For 14 crystals that contain carbon, shear modulus, minimum optical phonon frequency, maximum zone-centre phonon frequency without LO shift and bulk modulus were calculated with PET-MAD-S 1.6 in UPET and are tabulated below.

```
crystal               shear modulus (GPa)  min. optical phonon at Γ (cm⁻¹)  max. phonon at Γ, no LO shift (cm⁻¹)  bulk modulus (GPa)
Hf2Ti6CN3 (C2/m)                      102                               55                                 646.7                 182
Nb4P3C (P3m1)                          93                               52                                 582.1                 190
TaSi5C6 (P3m1)                        147                               87                                 878.1                 206
Ge7C (Amm2)                            42                               39                                 547.1                  71
Si5Ge4SnC2 (Cm)                        63                               89                                 709.3                  97
TiAlMo2C2 (P6_3/mmc)                  107                               61                                 646.8                 185
Hf4Al2CN (P-3m1)                      116                               58                                 611.7                 141
HfRuC (P-62m)                         136                              120                                 408.8                 245
ZrMoCN (P3m1)                         166                              138                                 624.8                 244
Si3Ge5C2 (Cm)                          70                               90                                 679.3                 106
V2SiC (R-3m)                          106                              169                                 676.0                 177
Ge4Pb7C3 (R3m)                         24                               19                                 468.3                  54
ZrW2C3 (P-3m1)                        147                              104                                 628.2                 287
WMoC (Pca2_1)                         114                              100                                 689.5                 295
```

- WMoC shows the highest bulk modulus here (295 GPa), while Ge4Pb7C3 shows the lowest (54 GPa).
- Crystals whose shear modulus is higher tend to have a higher bulk modulus as well.
- This does not hold for Hf4Al2CN and Nb4P3C. Although Hf4Al2CN has the higher shear modulus (116 GPa against 93 GPa), its bulk modulus of 141 GPa is lower than the 190 GPa of Nb4P3C.
- Although Hf4Al2CN and WMoC nearly match in shear modulus (116 GPa against 114 GPa), their bulk moduli are clearly apart, 141 GPa against 295 GPa.